## Table of maximum atomic spin moment, mean nearest-neighbour distance and band gap for sheets that contain bromine

Listed are 13 sheets that contain bromine with their maximum atomic spin moment, mean nearest-neighbour distance and band gap, as calculated in VASP with r2SCAN.

```
crystal     max. spin moment of an atom (μB)  mean nearest-neighbour distance (Å)  band gap (eV)
CrFeBr6                                 3.89                                2.512           1.20
MnBrO                                   3.88                                2.148           0.00
FeBr2                                   3.58                                2.613           0.00
CrBr3                                   3.05                                2.510           2.14
Cr2IBr3Cl2                              3.05                                2.460           1.95
CrGaBr6                                 3.02                                2.514           2.31
Cr2Br3Cl3                               3.01                                2.414           2.25
CoBrCl                                  2.62                                2.486           1.43
Zn3CoBr8                                2.59                                2.606           1.70
ZnCo3Br8                                2.59                                2.592           1.53
V2Br3F3                                 2.01                                2.193           0.00
V2Br3Cl3                                2.00                                2.437           0.00
V2Br3ClF2                               1.93                                2.231           0.47
```

The largest maximum atomic spin moment was found for CrFeBr6, at 3.89 μB. The smallest maximum atomic spin moment was that of V2Br3ClF2, at 1.93 μB. In this set, mean nearest-neighbour distance and maximum atomic spin moment appeared unrelated. The mean nearest-neighbour distance was almost equal for FeBr2 and Zn3CoBr8, at 2.613 Å and 2.606 Å, while the maximum atomic spin moment differed clearly, at 3.58 μB and 2.59 μB. Crystals that contain vanadium, 3 in all, averaged 1.98 μB in maximum atomic spin moment, against 3.13 μB for the remaining ones.